**Worked example: mean nearest-neighbour distance and energy above the bulk of sheets that contain magnesium**

Below you will find 6 sheets that contain magnesium, together with their mean nearest-neighbour distance and energy above the bulk. These numbers were calculated using SevenNet and SevenNet-l3i5+D3(BJ).

| crystal | form | mean nearest-neighbour distance (Å) | energy above the bulk (J/m²) |
|---|---|---|---|
| MgSn5O6 | 2 layers | 2.15 | 0.45 |
| Mg2BrCl3 | single layer | 2.54 | 0.17 |
| MgCl2 | 4 layers | 2.50 | 0.20 |
| MgCdCl4 | 2 layers | 2.54 | 0.20 |
| MgAlGaS4 | single layer | 2.34 | 0.58 |
| MgSn3O4 | single layer | 2.12 | 0.37 |

The mean nearest-neighbour distance and the energy above the bulk tend to move in opposite directions in this table, although not without exception. Compared with MgSn3O4, MgAlGaS4 has the larger mean nearest-neighbour distance (2.34 Å against 2.12 Å), yet its energy above the bulk of 0.58 J/m² is higher than the 0.37 J/m² of MgSn3O4.